Crystals of space group P3m1 that contain arsenic: volume per atom and density

The table lists the volume per atom and density of 18 crystals of space group P3m1 that contain arsenic, calculated with PBE in CP2K.

| crystal | volume per atom (Å³) | density (g/cm³) |
|---|---|---|
| AlIn2AsN2 | 18.076 | 5.5 |
| Al4Tl4Sb3AsP4 | 28.236 | 5.5 |
| Ga3AsN4 | 12.962 | 5.4 |
| Al4Tl4SbAs3P4 | 26.749 | 5.4 |
| AlBiAsP | 28.628 | 5.0 |
| AlIn2Sb2As | 32.232 | 4.9 |
| AlGa5Sb3As3 | 27.087 | 4.9 |
| Ga5InAs5P | 24.395 | 4.9 |
| Ga3AsPN | 18.769 | 4.9 |
| In3AsP2 | 27.736 | 4.8 |
| In4AsP3 | 27.370 | 4.8 |
| AlSbAsN | 21.245 | 4.6 |
| Al2InBAs4 | 22.722 | 4.4 |
| Ga3AsP2 | 21.906 | 4.4 |
| Al2GaAs2N | 19.451 | 4.1 |
| CaAl2GaAs | 22.317 | 3.6 |
| Al3As2P | 22.660 | 3.2 |
| Al3AsP2 | 21.762 | 2.8 |

Replacing the element by the next one down its group raises the density every time: Al3AsP2 2.8 g/cm³, Ga3AsP2 4.4 g/cm³, In3AsP2 4.8 g/cm³. In this set, the volume per atom does not follow the density in any clear way. Density is the mean atomic mass divided by the volume per atom. With mass in u and volume in Å³, multiplying by 1.6605 gives g/cm³. The density hardly separates Al4Tl4Sb3AsP4 (5.5 g/cm³) from Ga3AsN4 (5.4 g/cm³). The volume per atom does, at 28.236 Å³ against 12.962 Å³. Volumes from PBE tend to be a little above measured values, which makes the densities slightly too low. Calculations of this kind do not show whether all of these crystals can be made. Some exist only on paper.